For 9 crystals that contain indium, we report the density and volume per atom as obtained from calculations with PET-OMAD-S, run in UPET. The mean atomic mass in the table is not a result of the calculations but follows directly from the chemical formula.

| crystal | mean atomic mass (u) | density (g/cm³) | volume per atom (Å³) |
|---|---|---|---|
| In3Ag3BiSb (Pmm2) | 124.9 | 8.9 | 23.4 |
| GaInSbAs (R3m) | 95.3 | 5.6 | 28.4 |
| GaIn3As2P2 (Cm) | 78.2 | 5.1 | 25.4 |
| AlGaIn2P4 (R3m) | 56.3 | 4.1 | 22.8 |
| Al5In2 (C2/m) | 52.1 | 4.5 | 19.3 |
| Al3InAs2P2 (P-4m2) | 50.9 | 3.7 | 22.8 |
| AlGaIn2N4 (Aem2) | 47.8 | 6.1 | 13.0 |
| Al3In2P5 (R3m) | 46.5 | 3.5 | 22.4 |
| Na2LiInP2 (P-4m2) | 38.3 | 3.1 | 20.3 |

As a rule, though not without exceptions, the crystals whose volume per atom is larger are also those whose mean atomic mass is higher. An example that runs the other way is Al3In2P5, whose volume per atom of 22.4 Å³ is larger than the 19.3 Å³ of Al5In2, while its mean atomic mass, 46.5 u, is lower than the 52.1 u found for Al5In2. In addition, the data set shows Na2LiInP2 with a larger volume per atom than AlGaIn2N4 (20.3 Å³ and 13.0 Å³, respectively), and Na2LiInP2 still ends up with a lower mean atomic mass, 38.3 u as opposed to 47.8 u. Among the crystals listed, the largest volume per atom belongs to GaInSbAs (28.4 Å³) and the smallest volume per atom to AlGaIn2N4 (13.0 Å³). Averaged over the 3 crystals that contain arsenic, the volume per atom is 25.5 Å³. For the remaining crystals the mean is 20.2 Å³. The calculations say nothing about whether each of these crystals can be made, and a number of them exist only on paper.